For 9 cadmium vacancies in crystals that contain sulfur, the defect formation energy and outward shift of the neighbours were calculated with PBEsol, using VASP 6.6.1. The results are given in the following table.

```
crystal      crystal structure                                                                  defect  defect formation energy (eV)  mean outward shift of neighbours (Å)
Cd3HgS4                   P3m1                              Cd vacancy (site 2 of 3), cell of 31 atoms                         3.893                                 -0.10
Cd5HgS6                     Pm                              Cd vacancy (site 3 of 5), cell of 23 atoms                         3.847                                 -0.11
Cd6SeS5                     Cm                              Cd vacancy (site 3 of 6), cell of 23 atoms                         3.815                                 -0.11
MnCd4S5                    R3m                              Cd vacancy (site 4 of 4), cell of 29 atoms                         3.003                                 -0.12
ZnCd2SeS2                 P3m1                              Cd vacancy (site 1 of 4), cell of 35 atoms                         3.664                                 -0.16
Cd4Hg2Se3S3                 Cm                              Cd vacancy (site 4 of 4), cell of 23 atoms                         3.337                                 -0.20
Be3CdSe3S                  R3m                                            Cd vacancy, cell of 31 atoms                         2.706                                 -0.24
Zn6Cd2SeS7                P3m1                     Cd vacancy (next to 3 S and 1 Se), cell of 47 atoms                         3.084                                 -0.29
CdHgTeS                   P3m1  Cd vacancy, +0.8% biaxial strain in the (0001) plane, cell of 35 atoms                         2.142                                 -0.38
```

The outward shift of the neighbours was largest for the Cd vacancy in Cd3HgS4, at -0.10 Å, and smallest for the Cd vacancy in CdHgTeS, at -0.38 Å. Crystals with a higher defect formation energy generally also had a larger outward shift of the neighbours. An exception to this tendency was the Cd vacancy in Cd4Hg2Se3S3: its defect formation energy was higher than that of the Cd vacancy in MnCd4S5 (3.337 eV against 3.003 eV), yet its outward shift of the neighbours was smaller (-0.20 Å against -0.12 Å). The defects were treated as neutral, and their energies referred to atoms exchanged with the pure elements.